### Crystals of space group Amm2 that contain sulfur: volume per atom and band gap

For each of 10 crystals of space group Amm2 that contain sulfur, the table gives volume per atom and band gap. These are PBE results obtained with VASP.

```
crystal     volume per atom (Å³)  band gap (eV)
Li3PSeS3                   20.69           2.40
SrSnS3                     25.54           0.00
KNa2S3                     25.87           1.12
Au4SeS                     25.92           0.16
RbNa2S3                    27.68           1.18
Cd4TeS3                    28.46           0.23
Cd4TeSe2S                  30.38           0.16
CsNa2S3                    31.01           1.28
Ga2In6Te7S                 31.73           0.00
Zr2Pb2Se5S                 31.86           0.22
```

Of the crystals listed, Zr2Pb2Se5S has the largest volume per atom and Li3PSeS3 the smallest. In this table, band gap does not follow volume per atom in any clear way. Of the crystals listed, 3 contain tellurium. Their mean volume per atom is 30.19 Å³, against 26.94 Å³ for the others. As is usual for PBE, the band gaps here are likely smaller than measured ones. Some of these crystals exist only on paper. The calculations do not show whether each can be made.